For 13 crystals of space group C2, the density and band gap were calculated with PBEsol in ABINIT, and the results are collected in the table. The column for mean atomic mass is derived from the formula rather than from the calculations. Calculations of this kind do not show whether all of these crystals can be made, and some of them exist only on paper.

| crystal | mean atomic mass (u) | density (g/cm³) | band gap (eV) |
|---|---|---|---|
| TaNb3N4 | 64.46 | 10.0 | 0.37 |
| TaNb3P4 | 72.95 | 7.8 | 0.00 |
| Hf2SnO6 | 63.52 | 4.6 | 3.66 |
| KLiNb2O6 | 32.78 | 3.9 | 3.64 |
| ZrSi2O6 | 27.04 | 2.9 | 5.23 |
| TiSi2O6 | 22.23 | 2.5 | 4.34 |
| KLiTaNbO6 | 41.59 | 5.0 | 3.83 |
| TaNb3Bi4 | 161.95 | 12.0 | 0.00 |
| Si2GeSnO8 | 31.29 | 3.4 | 3.39 |
| TaNb3Sb4 | 118.34 | 9.5 | 0.00 |
| Ge2SnO6 | 40.00 | 4.5 | 2.58 |
| HfSi2O6 | 36.74 | 3.9 | 5.13 |
| Ti2SnO6 | 34.49 | 3.0 | 3.66 |

The density ranges from 2.5 g/cm³ for TiSi2O6 to 12.0 g/cm³ for TaNb3Bi4. The density generally follows the mean atomic mass. A higher mean atomic mass usually comes with a higher density, though not in every case. TaNb3P4 and TaNb3N4 go against this tendency. The mean atomic mass of TaNb3P4 is higher (72.95 u against 64.46 u), while its density is lower: 7.8 g/cm³ against 10.0 g/cm³. Each atom of TaNb3P4 occupies 15.5 Å³ on average, while in TaNb3N4 the figure is 10.7 Å³. Because density is the mean atomic mass divided by the volume per atom, this makes TaNb3P4 the less dense of the two, even though its atoms are heavier. A mean density of 3.7 g/cm³ is found for the 9 crystals that contain oxygen, against 9.8 g/cm³ for all other entries.